### Values of band gaps for crystals that contain gallium

With PBEsol in GPAW 26.7.0, the band gaps were calculated for 7 crystals that contain gallium, and the table collects the results. All structures used here had previously been relaxed with PBE+D3(BJ). Only the mean atomic mass is taken directly from the formula.

| crystal | band gap (eV) | mean atomic mass (u) |
|---|---|---|
| AlGaTl2Se3S (P3m1) | 0.3 | 96.80 |
| NbGaSe4 (P2/m) | 0.0 | 79.75 |
| GaInS2 (P-6m2) | 0.9 | 62.17 |
| AlGaSeS (P3m1) | 1.1 | 51.93 |
| AlGaAsN (P-6m2) | 0.0 | 46.41 |
| ScGaO3 (P3m1) | 1.6 | 32.54 |
| AlGaO3 (R3m) | 1.9 | 28.94 |

The band gap and the mean atomic mass tend to move in opposite directions across the table. A counterexample is GaInS2, whose band gap of 0.9 eV is larger than the 0.0 eV of AlGaAsN, while its mean atomic mass, 62.17 u, is higher than the 46.41 u found for AlGaAsN.